### Calculated mean nearest-neighbour distance, minimum optical phonon frequency and maximum zone-centre phonon frequency without LO shift of crystals of space group P2/m

Shown below are 13 crystals of space group P2/m with their mean nearest-neighbour distance, minimum optical phonon frequency and maximum zone-centre phonon frequency without LO shift. All values were calculated with PBEsol using the unnamed plane-wave code.

```
crystal     mean nearest-neighbour distance (Å)  min. optical phonon at Γ (cm⁻¹)  max. phonon at Γ, no LO shift (cm⁻¹)
Ta5Nb                                    2.8310                            63.71                                   174
HfNbMo2                                  2.7371                           120.00                                   230
TaW2Mo                                   2.7366                           145.87                                   241
ZrNb2Re                                  2.7361                           130.74                                   227
TaNb2Re                                  2.7359                           136.39                                   265
TiNb2Re                                  2.6955                           147.34                                   257
ZrNbTe2Se2                               2.6826                            91.35                                   256
Ti2SiGe                                  2.6034                           101.04                                   353
W3MoSi8                                  2.5901                           147.80                                   446
NaScZn4As4                               2.5370                            60.43                                   232
ZnCu7                                    2.5213                            81.60                                   257
HfTiMo2N4                                2.1577                           131.64                                   641
SiGeSn2O8                                1.8822                           124.60                                   835
```

Crystals with a higher maximum zone-centre phonon frequency without LO shift tend to have a smaller mean nearest-neighbour distance. TaNb2Re and NaScZn4As4 go against this tendency. The maximum zone-centre phonon frequency without LO shift of TaNb2Re is higher (265 cm⁻¹ against 232 cm⁻¹), while its mean nearest-neighbour distance is larger: 2.7359 Å against 2.5370 Å. The mean nearest-neighbour distance ranges from 1.8822 Å for SiGeSn2O8 to 2.8310 Å for Ta5Nb.